For 10 crystals of space group P2_1/m, the effective electron mass, volume per atom, band gap and density given below were calculated with r2SCAN+D3(BJ) using the unnamed plane-wave code.

| crystal | electron mass (mₑ) | volume per atom (Å³) | band gap (eV) | density (g/cm³) |
|---|---|---|---|---|
| ThSe3 | 0.4 | 29.101 | 1.521 | 6.690 |
| SrAgBiSe3 | 0.3 | 26.881 | 1.221 | 6.604 |
| CdSnO2 | 0.4 | 16.768 | 0.717 | 6.514 |
| Lu2Si2O7 | 0.4 | 12.164 | 5.735 | 6.430 |
| ZnSnO2 | 0.4 | 14.720 | 1.186 | 6.094 |
| GeSn2N4 | 0.2 | 15.052 | 1.042 | 5.769 |
| Ga3InSe4 | 0.1 | 25.791 | 1.220 | 5.150 |
| MgSnO2 | 0.6 | 15.593 | 2.068 | 4.659 |
| PbH9C3Cl | 0.7 | 11.680 | 4.110 | 2.922 |
| SnH9C3Br | 0.6 | 12.162 | 4.889 | 2.377 |

On the whole, the density increases with the volume per atom, though the trend admits exceptions. Take Ga3InSe4 and Lu2Si2O7. The volume per atom of Ga3InSe4 is larger, 25.791 Å³ against 12.164 Å³, but its density, 5.150 g/cm³, is lower than that of Lu2Si2O7, 6.430 g/cm³.

The tendency is also broken by MgSnO2 and ZnSnO2, since the larger volume per atom belongs to MgSnO2 (15.593 Å³, against 14.720 Å³ for ZnSnO2) while MgSnO2 has the lower density (4.659 g/cm³, against 6.094 g/cm³). The density of a crystal equals its mean atomic mass divided by its volume per atom. With the mass in u and the volume in Å³, multiplying the quotient by 1.6605 gives the density in g/cm³.